# Calculated values of electron affinity, band gap and surface energy for films with (110) faces that contain chlorine

The table below lists the electron affinity, band gap and surface energy of 16 films with (110) faces that contain chlorine, which I calculated with PBEsol in GPAW.

| crystal | crystal structure | film | electron affinity (eV) | band gap (eV) | surface energy (J/m²) |
|---|---|---|---|---|---|
| CsLi2Cl3(110) | Cmcm | 7.3 Å | 1.5 | 5.39 | 0.09 |
| LiCl(110) | rock salt | 16.1 Å | 1.5 | 5.15 | 0.38 |
| CsSrCl3(110) | Cmcm | 8.3 Å | 2.1 | 4.80 | 0.27 |
| Li3ICl2(110) | I4/mmm | 13.7 Å | 1.5 | 4.66 | 0.04 |
| CsRbCl2(110) | P4/mmm | 10.1 Å | 1.2 | 4.61 | 0.10 |
| Na2BrCl(110) | P4/mmm | 11.5 Å | 2.0 | 4.61 | 0.14 |
| CaCl2(110) | fluorite | 9.4 Å | 1.7 | 4.56 | 0.27 |
| NaCl(110) | rock salt | 4.0 Å | 1.9 | 4.55 | 0.31 |
| CsCl(110) | CsCl type | 17.3 Å | 0.9 | 4.51 | 0.17 |
| KCl(110) | rock salt | 8.8 Å | 1.4 | 4.46 | 0.27 |
| ZnCl2(110) | I-42d | 5.8 Å | 3.0 | 4.29 | 0.15 |
| Cs2NaInCl6(110) | Fm-3m | 11.1 Å | 3.8 | 2.99 | 0.20 |
| Rb4HCl3(110) | P4/mmm | 16.1 Å | 0.9 | 2.98 | 0.10 |
| Cs2SnCl6(110) | Fm-3m | 7.3 Å | 4.3 | 2.92 | 0.09 |
| LiAgCl2(110) | P4/mmm | 5.3 Å | 3.8 | 1.64 | 0.14 |
| BaSrBiCl(110) | P4/mmm | 13.2 Å | 3.0 | 0.27 | 0.26 |

In this table I see no clear relation between the band gap and the surface energy. Of the crystals in the table, LiCl(110) has the highest surface energy (0.38 J/m²) and Li3ICl2(110) the lowest (0.04 J/m²).